The table lists the density of states near the Fermi level, maximum atomic spin moment and degree of spin polarisation near the Fermi level of 6 crystals that contain oxygen, calculated with TPSS in VASP. Structural relaxation had been performed beforehand with LDA.

```json
[
  {"crystal": "VO2 (fluorite)", "DOS within 0.2 eV of the Fermi level (states/eV per atom)": 0.6, "max. spin moment of an atom (μB)": 1.095, "degree of spin polarisation (%)": 100.0},
  {"crystal": "SrZrFe2O6 (P4/mmm)", "DOS within 0.2 eV of the Fermi level (states/eV per atom)": 0.5, "max. spin moment of an atom (μB)": 0.981, "degree of spin polarisation (%)": 80.0},
  {"crystal": "SrHfFe2O6 (P4/mmm)", "DOS within 0.2 eV of the Fermi level (states/eV per atom)": 0.5, "max. spin moment of an atom (μB)": 0.945, "degree of spin polarisation (%)": 82.5},
  {"crystal": "La2MnRuO6 (Fm-3m)", "DOS within 0.2 eV of the Fermi level (states/eV per atom)": 0.3, "max. spin moment of an atom (μB)": 2.549, "degree of spin polarisation (%)": 29.7},
  {"crystal": "FeHO2 (Pmn2_1)", "DOS within 0.2 eV of the Fermi level (states/eV per atom)": 0.3, "max. spin moment of an atom (μB)": 0.912, "degree of spin polarisation (%)": 99.9},
  {"crystal": "SrFe2PbO6 (P4/mmm)", "DOS within 0.2 eV of the Fermi level (states/eV per atom)": 0.2, "max. spin moment of an atom (μB)": 2.774, "degree of spin polarisation (%)": 22.7}
]
```

Crystals with a higher density of states near the Fermi level mostly showed a higher degree of spin polarisation near the Fermi level as well. The tendency did not hold for SrZrFe2O6 compared with FeHO2: with a higher density of states near the Fermi level (0.5 states/eV per atom against 0.3 states/eV per atom), SrZrFe2O6 had a lower degree of spin polarisation near the Fermi level, 80.0 % against 99.9 %. The extremes of the degree of spin polarisation near the Fermi level were 100.0 % for VO2 and 22.7 % for SrFe2PbO6.